For each of 10 films that contain titanium, the table gives the mean nearest-neighbour distance, work function and surface energy as calculated with PBEsol in VASP 6.6.1.

```
crystal         crystal structure    film  mean nearest-neighbour distance (Å)  work function (eV)  surface energy (J/m²)
TiW3(100)                    C2/m   8.9 Å                                 2.67                 4.8                  3.229
TiAu2(100)                 I4/mmm   5.1 Å                                 2.69                 4.3                  2.001
Ti3Al2Ga(100)                C2/m  16.9 Å                                 2.75                 4.0                  2.270
Ti2Mo2CN3(100)               Imm2   4.3 Å                                 2.04                 3.9                  2.978
TiMoSi2(100)                 Imm2   9.2 Å                                 2.51                 3.9                  2.245
TiSi2(001)                   Fddd  12.8 Å                                 2.51                 3.7                  2.149
Hf2Ti3N5(001)                Immm  22.9 Å                                 2.12                 3.6                  3.158
TiNbO4(100)                 I-4m2   5.9 Å                                 1.90                 3.6                  0.808
Ti2NbN3(110)               I4/mmm   6.4 Å                                 2.05                 3.0                  1.468
ScTi2N3(010)                 Immm   4.3 Å                                 2.06                 2.4                  1.495
```

Where the work function is larger, the mean nearest-neighbour distance is generally larger too. Ti2Mo2CN3(100) is an exception: its work function is larger than that of Hf2Ti3N5(001) (3.9 eV against 3.6 eV), yet its mean nearest-neighbour distance is smaller (2.04 Å against 2.12 Å). The values of mean nearest-neighbour distance span the interval between TiNbO4(100), with 1.90 Å, and Ti3Al2Ga(100), with 2.75 Å.